Calculated band gap and static permittivity of crystals of space group Amm2

The table lists the band gap and static permittivity of 10 crystals of space group Amm2, which we calculate with PBEsol in VASP.

```
crystal    band gap (eV)  static relative permittivity
K2PdBrCl3          1.343                           5.4
Al3InO4            2.147                           9.5
Mg3ZnSe3S          1.275                          20.9
Y3BiS2O4           2.264                          54.2
ScNbF8             4.200                          13.3
HfSi3C4            0.897                          14.1
Li4Si2PN3          0.528                           7.6
TiSi3C4            1.391                          15.3
ZrSi3C4            0.823                          15.7
BaSiO3             3.025                          11.9
```

Y3BiS2O4 gives the highest static permittivity, 54.2. At the other end, K2PdBrCl3 gives 5.4. In this table the static permittivity and the band gap show no clear relation. The 3 crystals that contain oxygen have a mean static permittivity of 25.2, and the others have one of 13.2. Going down the group in the series TiSi3C4 15.3, ZrSi3C4 15.7, HfSi3C4 14.1, we see no steady trend in the static permittivity.

As a rule, PBEsol gives band gaps below the measured ones.